## Calculated distance to the site's neighbours and density of states near the Fermi level for arsenic-doped crystals

This entry records distance to the site's neighbours and density of states near the Fermi level of 11 arsenic-doped crystals. The values were calculated with r2SCAN, using VASP 6.6.1.

| crystal | crystal structure | defect | mean distance to neighbours (Å) | DOS within 0.4 eV of the Fermi level (states/eV per atom) |
|---|---|---|---|---|
| PdSe2 | Pa-3 | As-doped, cell of 24 atoms | 2.51 | 0.53 |
| Ni2MoSi3 | R3m | As-doped, cell of 24 atoms | 2.29 | 0.44 |
| GaInSe2 | P4/mmm | As-doped, cell of 32 atoms | 2.77 | 0.35 |
| MnPtSb | half-Heusler | As-doped, cell of 24 atoms | 2.62 | 0.31 |
| TaSi2 | P6_222 | As-doped, cell of 27 atoms | 2.88 | 0.28 |
| HfSi2 | Cmcm | As-doped, cell of 30 atoms | 2.72 | 0.27 |
| Si3Ge2Sn2C3 | P3m1 | As-doped, cell of 30 atoms | 2.07 | 0.16 |
| Si3C | R3m | As-doped, cell of 28 atoms | 2.42 | 0.13 |
| Ge3Sn5 | P-43m | As-doped, cell of 32 atoms | 2.73 | 0.12 |
| SrCuP | P6_3/mmc | As-doped, cell of 24 atoms | 2.46 | 0.12 |
| Si2GeC | P3m1 | As-doped, cell of 32 atoms | 2.42 | 0.11 |

The distance to the site's neighbours and the density of states near the Fermi level did not follow each other in any clear way here. The highest density of states near the Fermi level was found for As-doped PdSe2, at 0.53 states/eV per atom. The lowest density of states near the Fermi level was that of As-doped Si2GeC, at 0.11 states/eV per atom.